### Computed densities of states near the Fermi level of crystals of three elements

For 15 crystals of three elements, densities of states near the Fermi level were calculated with rSCAN in VASP 6.6.1. The table sums up what came out. The crystal structures had been relaxed beforehand with PBE. Unlike the other columns, mean atomic mass follows from the chemical formula alone.

```
crystal	structure	DOS within 0.2 eV of the Fermi level (states/eV per atom)	mean atomic mass (u)
Al4Co3Ni	R3	0.722	42.93
Mg2Sn3O5	R3m	0.187	48.47
Si2Sb2O	I4/mmm	0.316	63.14
TiWN2	P4/mmm	0.546	64.93
ZnCdSi	P-6m2	0.366	68.62
HfTiSi2	Pmn2_1	0.257	70.63
Ni3Cu3Sn2	Amm2	0.516	75.52
Zn3Ni3Sn2	Pmm2	0.424	76.20
FeCoPd2	Cmmm	0.694	81.90
Hf3NbN4	R-3m	0.327	85.55
LuBiO3	I4/mcm	0.128	86.39
ZrTa4C5	R-3m	0.268	87.51
TaWB2	R-3m	0.339	96.60
Zr2HfAl	Heusler	1.374	96.98
VNiPt	Imm2	0.803	101.57
```

We could not find any clear link between mean atomic mass and density of states near the Fermi level in these results. For density of states near the Fermi level, the mean is 0.210 states/eV per atom across the 3 crystals that contain oxygen and 0.553 states/eV per atom across the others. The mean atomic mass hardly differs between TaWB2 (96.60 u) and Zr2HfAl (96.98 u), while the density of states near the Fermi level clearly does (0.339 states/eV per atom and 1.374 states/eV per atom).